### Calculated maximum zone-centre phonon frequency without LO shift and band gap of crystals of space group P4/nmm that contain oxygen

Below, 15 crystals of space group P4/nmm that contain oxygen are listed together with their maximum zone-centre phonon frequency without LO shift and band gap. All values were computed in VASP with PBEsol.

```
crystal      max. phonon at Γ, no LO shift (cm⁻¹)  band gap (eV)
CaCeSbO                                    330.08           0.00
NaAgO                                      377.52           0.00
CuBiSeO                                    415.84           0.29
ZrSiO                                      514.28           0.00
HfSiO                                      529.27           0.00
RbTlO                                      541.95           0.71
ZnPbO2                                     546.20           0.25
RbAgO                                      574.54           0.49
NaLiO                                      589.03           3.36
MgPbO2                                     643.61           1.77
KLaHfO4                                    755.70           3.42
Li2TiSiO5                                  986.97           3.34
Na2InH4ClO4                               3493.18           3.35
Na2GaH4ClO4                               3498.55           4.12
Na2BH4ClO4                                3527.35           4.64
```

A larger band gap is, for most entries, accompanied by a higher maximum zone-centre phonon frequency without LO shift. CuBiSeO and HfSiO run counter to this tendency. With 0.29 eV, CuBiSeO has a larger band gap than HfSiO with 0.00 eV, but a lower maximum zone-centre phonon frequency without LO shift: 415.84 cm⁻¹ compared with 529.27 cm⁻¹. Among the entries, 3 crystals contain chlorine. Their mean band gap is 4.04 eV, against 1.14 eV for the rest of the table. Calculations such as these cannot establish that every crystal listed can be made. Some of them exist only on paper.